The table lists the lattice parameter a and band gap of 12 crystals of space group Imm2 that contain arsenic. All values were calculated with LDA in GPAW.

| crystal | a (Å) | band gap (eV) |
|---|---|---|
| NbMoAs2 | 3.328 | 0.000 |
| GaIn2As3 | 4.159 | 0.000 |
| TaNbAs2 | 3.400 | 0.000 |
| Ga3SbAsP | 4.035 | 0.328 |
| AlGa2SbAs2 | 4.091 | 0.469 |
| Al2InSb2As | 4.280 | 0.602 |
| Ga5As4P | 3.958 | 0.680 |
| Al2InAsP2 | 3.973 | 1.236 |
| Al3AsP2 | 3.893 | 1.319 |
| Al2GaAsP2 | 3.891 | 1.321 |
| Al2GaAs3 | 3.987 | 1.321 |
| Al2GaAs2P | 3.942 | 1.333 |

Of all the crystals, Al2InSb2As has the largest lattice parameter a (4.280 Å). NbMoAs2 has the smallest lattice parameter a (3.328 Å). Looking at the lattice parameter a and the band gap together, we find no clear relation between them.